The table lists the minimum direct gaps of 19 crystals that contain lanthanum, calculated with PBEsol in FLEUR. The mean atomic mass column is derived from the formula, not from the calculations.

```
crystal,structure,minimum direct gap (eV),mean atomic mass (u)
LaLuO3,P2_1/m,4.0,72
LaCl3,P6_3/m,4.0,61
LaScO3,Pnma,3.9,46
LaAlO3,Imma,3.8,43
LaScO3,P3m1,3.8,46
LaBrCl2,Pm,3.6,72
LaYSc2O6,P3m1,3.4,41
CaLa2TiO6,P2_1/c,3.3,46
LaBr3,P6_3/m,3.2,95
LaAl2BiO6,I-42m,2.6,50
LaAl2BiO6,P-3m1,2.5,50
K2LaCuCl6,Fm-3m,2.3,49
LaH2F,P6/mmm,2.3,40
LaAlO3,P-6m2,2.2,43
NaLaTi2O6,P4/mmm,2.1,35
LaNbO4,P-4m2,2.0,49
La2MgS4,spinel,1.6,61
LaInTeS,R3m,1.5,103
LaFeO3,R-3c,0.5,49
```

Within this set, the mean atomic mass and the minimum direct gap vary largely independently of each other. The 3 crystals that contain scandium have a mean minimum direct gap of 3.7 eV. For the remainder the mean is 2.6 eV.